Computed mean nearest-neighbour distance, net spin moment per atom and density for crystals that contain chromium

The table lists the calculated mean nearest-neighbour distance, net spin moment per atom and density of 10 crystals that contain chromium. All values were obtained with rev-vdW-DF2 in VASP.

```json
[
  {"crystal": "CrGaS2Br2 (Pmm2)", "mean nearest-neighbour distance (Å)": 2.4527, "net moment per atom (μB)": 0.500, "density (g/cm³)": 4.21},
  {"crystal": "CrBrO (Pmmn)", "mean nearest-neighbour distance (Å)": 2.1397, "net moment per atom (μB)": 1.000, "density (g/cm³)": 4.71},
  {"crystal": "CrSe2 (Fd-3m)", "mean nearest-neighbour distance (Å)": 2.4809, "net moment per atom (μB)": 0.732, "density (g/cm³)": 5.73},
  {"crystal": "CrS2 (Fd-3m)", "mean nearest-neighbour distance (Å)": 2.3391, "net moment per atom (μB)": 0.674, "density (g/cm³)": 3.73},
  {"crystal": "CrCl3 (P3_212)", "mean nearest-neighbour distance (Å)": 2.3405, "net moment per atom (μB)": 0.750, "density (g/cm³)": 2.79},
  {"crystal": "Cr2SCl2O (Pmm2)", "mean nearest-neighbour distance (Å)": 2.2270, "net moment per atom (μB)": 1.000, "density (g/cm³)": 3.40},
  {"crystal": "CrGaS2Cl2 (Pmm2)", "mean nearest-neighbour distance (Å)": 2.3891, "net moment per atom (μB)": 0.500, "density (g/cm³)": 3.51},
  {"crystal": "CrSbS3 (P3m1)", "mean nearest-neighbour distance (Å)": 2.4143, "net moment per atom (μB)": 0.600, "density (g/cm³)": 3.98},
  {"crystal": "CrGaS2I2 (Pmm2)", "mean nearest-neighbour distance (Å)": 2.5258, "net moment per atom (μB)": 0.500, "density (g/cm³)": 4.64},
  {"crystal": "CrPSe3 (C2/m)", "mean nearest-neighbour distance (Å)": 2.3867, "net moment per atom (μB)": 0.555, "density (g/cm³)": 4.88}
]
```

Where the mean nearest-neighbour distance is larger, the net spin moment per atom is mostly smaller. Counter to this tendency, the net spin moment per atom of CrSe2 (0.732 μB) is larger than that of CrGaS2Cl2 (0.500 μB), even though the mean nearest-neighbour distance of CrSe2 is larger (2.4809 Å vs 2.3891 Å).